# Results for crystals that contain mercury: Poisson's ratio and elastic constant C44

The table lists the Poisson's ratio and elastic constant C44 of 9 crystals that contain mercury, calculated with r2SCAN in VASP.

<table>
<tr><th>crystal</th><th>structure</th><th>Poisson's ratio</th><th>C44 (GPa)</th></tr>
<tr><td>HgSe</td><td>P3_121</td><td>0.229</td><td>15.3</td></tr>
<tr><td>CaHg</td><td>CsCl type</td><td>0.263</td><td>30.8</td></tr>
<tr><td>CsHgCl3</td><td>cubic perovskite</td><td>0.332</td><td>11.2</td></tr>
<tr><td>AlCdCuHgSe4</td><td>I-4</td><td>0.342</td><td>29.9</td></tr>
<tr><td>Cd2HgTe3</td><td>I-4m2</td><td>0.344</td><td>19.9</td></tr>
<tr><td>CdHgS2</td><td>P4/mmm</td><td>0.349</td><td>29.7</td></tr>
<tr><td>HgSe</td><td>zinc blende</td><td>0.376</td><td>21.2</td></tr>
<tr><td>HgSe</td><td>wurtzite</td><td>0.377</td><td>11.2</td></tr>
<tr><td>CdHgS2</td><td>P-4m2</td><td>0.379</td><td>23.6</td></tr>
</table>

The Poisson's ratio ranged from 0.229 for HgSe (P3_121) to 0.379 for CdHgS2 (P-4m2). No clear relation between Poisson's ratio and elastic constant C44 showed up in this table. The Poisson's ratio of Cd2HgTe3 (0.344) was close to that of CdHgS2 (P4/mmm) (0.349), yet their elastic constant C44 differed clearly, 19.9 GPa against 29.7 GPa.